Below are the mean nearest-neighbour distance and minimum direct gap of 7 films with (010) faces. They come from PBE+D3(BJ) calculations in CP2K 2026.2.

```
crystal           crystal structure    film  mean nearest-neighbour distance (Å)  minimum direct gap (eV)
Ga2SiGeO7(010)                   Cm   4.1 Å                                 1.79                     0.72
Al2GaN3(010)                   Imm2   4.7 Å                                 1.84                     2.17
SiGeC(010)                     Imm2   3.4 Å                                 1.96                     0.35
AlAgSeS(010)                     Cc   8.3 Å                                 2.36                     1.97
Al2GaAs2P(010)                 Imm2  12.0 Å                                 2.39                     1.72
Ga2Se3(010)                      Cc  11.7 Å                                 2.39                     1.31
BiSb3Te4Se2(010)                 Cm   4.2 Å                                 2.74                     1.23
```

No clear trend connects the mean nearest-neighbour distance with the minimum direct gap in this set. On average, the minimum direct gap is 1.95 eV for the 3 crystals that contain aluminium. For the rest, it is 0.90 eV. The minimum direct gap ranges from 0.35 eV for SiGeC(010) to 2.17 eV for Al2GaN3(010).